Debye temperature, shear modulus and longitudinal speed of sound of crystals of space group Cmcm

Listed below are Debye temperature, shear modulus and longitudinal speed of sound of 12 crystals of space group Cmcm. Every value was calculated with PET-OMat-S using UPET.

```
crystal    elastic Debye temperature (K)  shear modulus (GPa)  longitudinal speed of sound (km/s)
Si3Ge                                512                   57                                7.10
Mo3B                                 476                  107                                6.59
Na9Pb4                               134                    7                                2.39
ThGa                                 216                   36                                3.57
NaVZnO4                              321                   19                                5.07
Na2NiAs2                             240                   16                                3.63
CoNi2B3                              665                  115                                7.63
Li2FeO4                              417                   22                                5.27
Zr3VN                                360                   51                                5.37
Ti3Co2Si3                            564                   87                                7.31
ZrV2C                                570                  107                                7.13
Zr3Te2Se                             316                   54                                4.77
```

CoNi2B3 shows the highest longitudinal speed of sound here (7.63 km/s), Na9Pb4 the lowest (2.39 km/s). Crystals with a higher Debye temperature mostly have a higher longitudinal speed of sound as well, though not without exceptions. Compare Li2FeO4 with Zr3VN: Li2FeO4 has the higher Debye temperature, 417 K against 360 K, and still its longitudinal speed of sound (5.27 km/s) is lower than that of Zr3VN (5.37 km/s). The 3 crystals that contain sodium have a mean longitudinal speed of sound of 3.70 km/s, the others one of 6.08 km/s.